## Computed net spin moments per atom of selected crystals that contain titanium

For 11 crystals that contain titanium, the net spin moments per atom were calculated with CP2K at the PBE level. The results are given in the table. The calculations were based on structures relaxed in advance with PBEsol. The mean atomic mass is not a result of the calculations but follows directly from the chemical formula.

```
crystal    structure  mean atomic mass (u)  net moment per atom (μB)
Ca3TiAs2C      P-6m2                 47.14                     0.000
TiNbO4          Pnc2                 34.13                     0.000
TiRu2BiO6         R3                 55.50                     0.094
ZrTiCu2         P4mm                 66.55                     0.302
LiTiV2O6          Cm                 25.27                     0.300
TiNbV2O8        Cmmm                 30.89                     0.249
TiVO4        P-42_1m                 27.13                     0.167
Ti2VCo2Ge      P-6m2                 56.20                     0.000
HfTi2NbO8       C2/m                 41.26                     0.065
LiTiTe2        P-3m1                 77.50                     0.180
Ti2TaNbO8       C2/m                 41.47                     0.116
```

No clear relation between the net spin moment per atom and the mean atomic mass is apparent in this table. Although ZrTiCu2 and LiTiV2O6 have almost equal net spin moments per atom (0.302 μB and 0.300 μB), a clear difference in the mean atomic mass is found, with 66.55 u against 25.27 u.